Record of lattice parameter b, formation energy and density for crystals of space group P2/m

Below: lattice parameter b, formation energy and density for 13 crystals of space group P2/m, as calculated with SevenNet-l3i5+D3(BJ) in SevenNet.

| crystal | b (Å) | formation energy (eV/atom) | density (g/cm³) |
|---|---|---|---|
| Si3GeO8 | 2.74 | -2.4653 | 4.775 |
| AlInCu2O4 | 3.06 | -1.5613 | 5.827 |
| Sc5AlN6 | 3.12 | -1.9424 | 4.315 |
| Sc5GaN6 | 3.15 | -1.7845 | 4.765 |
| Sc5InN6 | 3.19 | -1.7327 | 5.110 |
| InAgH4O4 | 3.47 | -0.9628 | 4.761 |
| HfPtS4 | 3.57 | -1.0315 | 7.167 |
| ZrPtS4 | 3.58 | -0.9936 | 5.926 |
| YAgH4O4 | 3.61 | -1.4757 | 4.152 |
| ZrHf3S8 | 3.61 | -1.6843 | 5.618 |
| ZrHfS4 | 3.62 | -1.6632 | 5.040 |
| AgSbH4O4 | 3.77 | -0.8206 | 4.696 |
| Bi4Se3S3 | 4.08 | -0.4333 | 7.244 |

At the top of the range for lattice parameter b stood Bi4Se3S3 with 4.08 Å, and at the bottom stood Si3GeO8 with 2.74 Å. In most cases, a crystal with a larger lattice parameter b also showed a higher formation energy. Against this tendency, the formation energy of ZrHfS4 (-1.6632 eV/atom) was lower than that of InAgH4O4 (-0.9628 eV/atom), even though ZrHfS4 had the larger lattice parameter b (3.62 Å against 3.47 Å). Down the group, step by step, the lattice parameter b went up without exception: Sc5AlN6 3.12 Å, Sc5GaN6 3.15 Å, Sc5InN6 3.19 Å. Whether every one of these crystals can actually be made was not settled by the calculations, and some are known only on paper.